For 7 crystals that contain carbon, we calculated the density and volume per atom. The calculations used PET-OMAD-S and were carried out in UPET. The mean atomic mass is not a computed result. It follows directly from each formula.

<table>
<tr><th>crystal</th><th>density (g/cm³)</th><th>mean atomic mass (u)</th><th>volume per atom (Å³)</th></tr>
<tr><td>NbWCN (P-6m2)</td><td>10.386</td><td>75.7</td><td>12.102</td></tr>
<tr><td>TaMoC2 (R-3m)</td><td>11.831</td><td>75.2</td><td>10.559</td></tr>
<tr><td>Nb6C5 (C2/m)</td><td>7.792</td><td>56.1</td><td>11.963</td></tr>
<tr><td>NbGaC2 (P3m1)</td><td>5.800</td><td>46.7</td><td>13.359</td></tr>
<tr><td>ZrNb3C4 (R-3m)</td><td>7.611</td><td>52.2</td><td>11.400</td></tr>
<tr><td>Si2Ge2SnC (Imm2)</td><td>4.832</td><td>55.4</td><td>19.023</td></tr>
<tr><td>Al3B5C (Amm2)</td><td>3.216</td><td>16.3</td><td>8.434</td></tr>
</table>

At the top of the density scale sits TaMoC2, with 11.831 g/cm³. At the bottom sits Al3B5C, with 3.216 g/cm³. Look down the table, and a pattern appears. A higher mean atomic mass generally goes with a higher density.

Compare NbWCN with TaMoC2. The mean atomic mass is 75.7 u for NbWCN and 75.2 u for TaMoC2. The density is 10.386 g/cm³ for NbWCN and 11.831 g/cm³ for TaMoC2. So NbWCN has the higher mean atomic mass but the lower density. The atoms of NbWCN are heavier than those of TaMoC2, yet NbWCN is the less dense of the two. The reason is space. Each atom in NbWCN takes up 12.102 Å³, against 10.559 Å³ in TaMoC2. Density is mean atomic mass divided by volume per atom, so the extra room outweighs the extra mass.